The entries in the table are the formation energy and band gap of 8 crystals of space group R-3, computed with PBE in Quantum ESPRESSO 7.5. The column with the mean atomic mass is taken from the formula of each crystal rather than computed.

```
crystal        mean atomic mass (u)  formation energy (eV/atom)  band gap (eV)
LuGaO3                           59                     -2.6764           3.72
CaPdF6                           33                     -2.2917           2.02
Na6CuAgO4                        31                     -1.0087           1.53
CaPdCl6                          45                     -1.0917           1.12
Na2Pb6BiSbO12                    82                     -1.1522           1.12
ZnPbCl6                          61                     -0.7622           0.79
CaPdBr6                          78                     -0.9220           0.71
CdCoO3                           44                     -0.9359           0.00
```

The band gap ranges from 0.00 eV for CdCoO3 to 3.72 eV for LuGaO3. There is a general tendency in the table for the formation energy to be lower when the band gap is larger. The trend does not hold for ZnPbCl6 and CdCoO3. With 0.79 eV, ZnPbCl6 has the larger band gap (against 0.00 eV for CdCoO3), but its formation energy is higher: -0.7622 eV/atom against -0.9359 eV/atom. The series CaPdF6 2.02 eV, CaPdCl6 1.12 eV, CaPdBr6 0.71 eV replaces a single element by the next one down its group, and each step lowers the band gap.